## Calculated change in volume per atom and distance to the site's neighbours of niobium-doped crystals that contain oxygen

This data set lists the change in volume per atom and distance to the site's neighbours of 17 niobium-doped crystals that contain oxygen, all calculated with MACE-MPA-0 in MACE 0.3.16.

<table>
<tr><th>crystal</th><th>crystal structure</th><th>defect</th><th>change in volume (%)</th><th>mean distance to neighbours (Å)</th></tr>
<tr><td>Sr3V2O8</td><td>R-3m</td><td>Nb-doped, cell of 26 atoms</td><td>2.8</td><td>1.86</td></tr>
<tr><td>BiVO4</td><td>I4_1/amd</td><td>Nb-doped, cell of 36 atoms</td><td>1.6</td><td>1.87</td></tr>
<tr><td>MoPbO4</td><td>I4_1/a</td><td>Nb-doped, cell of 24 atoms</td><td>1.7</td><td>1.90</td></tr>
<tr><td>LuYTa2O8</td><td>C2</td><td>Nb-doped, cell of 24 atoms</td><td>0.4</td><td>1.92</td></tr>
<tr><td>ZrO2</td><td>P4_2/nmc</td><td>Nb-doped, cell of 24 atoms</td><td>-1.5</td><td>1.93</td></tr>
<tr><td>Zr3HfO8</td><td>I-42m</td><td>Nb-doped, cell of 48 atoms</td><td>-0.6</td><td>1.94</td></tr>
<tr><td>Si2N2O</td><td>Cmc2_1</td><td>Nb-doped, cell of 40 atoms</td><td>3.0</td><td>1.94</td></tr>
<tr><td>W3MoO12</td><td>P4</td><td>Nb-doped, cell of 32 atoms</td><td>1.1</td><td>1.95</td></tr>
<tr><td>WMoO6</td><td>P4/nmm</td><td>Nb-doped, cell of 32 atoms</td><td>1.1</td><td>1.95</td></tr>
<tr><td>La2Ti2O7</td><td>Cmc2_1</td><td>Nb-doped, cell of 44 atoms</td><td>1.7</td><td>1.99</td></tr>
<tr><td>GeO2</td><td>rutile</td><td>Nb-doped, cell of 24 atoms</td><td>5.0</td><td>2.00</td></tr>
<tr><td>SrTiO3</td><td>cubic perovskite</td><td>Nb-doped, cell of 35 atoms</td><td>1.8</td><td>2.01</td></tr>
<tr><td>TaAlO4</td><td>I4_1md</td><td>Nb-doped, cell of 36 atoms</td><td>0.1</td><td>2.02</td></tr>
<tr><td>Ta2O5</td><td>Cmmm</td><td>Nb-doped, cell of 28 atoms</td><td>0.2</td><td>2.02</td></tr>
<tr><td>SnO2</td><td>I4_1/amd</td><td>Nb-doped, cell of 30 atoms</td><td>0.8</td><td>2.03</td></tr>
<tr><td>Zr2HfSiO8</td><td>Cmmm</td><td>Nb-doped, cell of 48 atoms</td><td>-0.5</td><td>2.04</td></tr>
<tr><td>Al2O3</td><td>R-3c</td><td>Nb-doped, cell of 70 atoms</td><td>1.5</td><td>2.08</td></tr>
</table>

Of all entries, Nb-doped GeO2 has the largest change in volume per atom, at 5.0 %, while Nb-doped ZrO2 has the smallest change in volume per atom, at -1.5 %. There is no evident connection between the distance to the site's neighbours and the change in volume per atom of the crystals listed here. Splitting the table into the 3 crystals that contain zirconium and all others gives mean changes in volume per atom of -0.9 % and 1.6 %, respectively.